Crystals that contain oxygen and their calculated effective electron mass and band gap

For 10 crystals that contain oxygen we calculated the effective electron mass and band gap with LDA in SIESTA, and the table collects the results. The geometry of each crystal comes from an earlier relaxation with PBEsol. The column with the mean atomic mass needs no calculation at all. You can read it off the formula.

| crystal | mean atomic mass (u) | electron mass (mₑ) | band gap (eV) |
|---|---|---|---|
| ZrSiO4 (I4_1/a) | 31 | 3.25 | 4.133 |
| Zr2TiSiO8 (I-4) | 32 | 2.16 | 3.055 |
| BaCO3 (Pnma) | 39 | 0.90 | 4.351 |
| Hf3SnO8 (P-43m) | 65 | 0.79 | 3.913 |
| CaHfO3 (P4mm) | 53 | 0.59 | 3.500 |
| Ba2ScTaO6 (P4/mmm) | 60 | 0.54 | 2.799 |
| Ba2CaHf3O9 (Cmmm) | 66 | 0.46 | 3.435 |
| SnO2 (P6_222) | 50 | 0.38 | 1.816 |
| Mg5CdO6 (Cm) | 27 | 0.32 | 2.088 |
| GeSn3O8 (Pmmm) | 46 | 0.16 | 0.435 |

In general, a larger band gap comes with a larger effective electron mass in this table, with some exceptions. One pair that breaks the pattern is Hf3SnO8 and Zr2TiSiO8. The band gap of Hf3SnO8 is 3.913 eV and that of Zr2TiSiO8 is 3.055 eV, yet the effective electron mass of Hf3SnO8, 0.79 mₑ, is smaller than the 2.16 mₑ of Zr2TiSiO8. Of all the crystals here, BaCO3 has the largest band gap, at 4.351 eV, and GeSn3O8 has the smallest, at 0.435 eV. Group the crystals into those that contain tin, 3 of them, and the others. The mean band gap is 2.055 eV for the first group and 3.337 eV for the second.